# Crystals that contain boron: density, density of states near the Fermi level and volume per atom

The table holds calculated density, density of states near the Fermi level and volume per atom for 9 crystals that contain boron. All runs used PBE+D4 in CP2K 2026.2.

| crystal | density (g/cm³) | DOS within 0.2 eV of the Fermi level (states/eV per atom) | volume per atom (Å³) |
|---|---|---|---|
| Al2BSb2As (P3m1) | 4.4 | 0.1 | 23.919 |
| GaBSbN (P3m1) | 5.9 | 0.1 | 15.170 |
| InBSbN (P3m1) | 6.2 | 0.1 | 17.444 |
| AlBP2 (P-3m1) | 2.7 | 0.3 | 15.196 |
| BAsPN (P3m1) | 4.0 | 0.3 | 13.682 |
| InBSbAs (Pmm2) | 5.8 | 0.5 | 23.007 |
| Al2B2AsN3 (R3m) | 3.9 | 0.1 | 10.201 |
| AlBAs2 (P-3m1) | 4.5 | 0.3 | 17.478 |
| LiHgB2C2 (P-3m1) | 6.7 | 0.2 | 10.398 |

Sorting by density of states near the Fermi level does not bring the volume per atom into any recognisable order. Mean volume per atom: 19.885 Å³ for the 4 crystals that contain antimony, 13.391 Å³ for all others.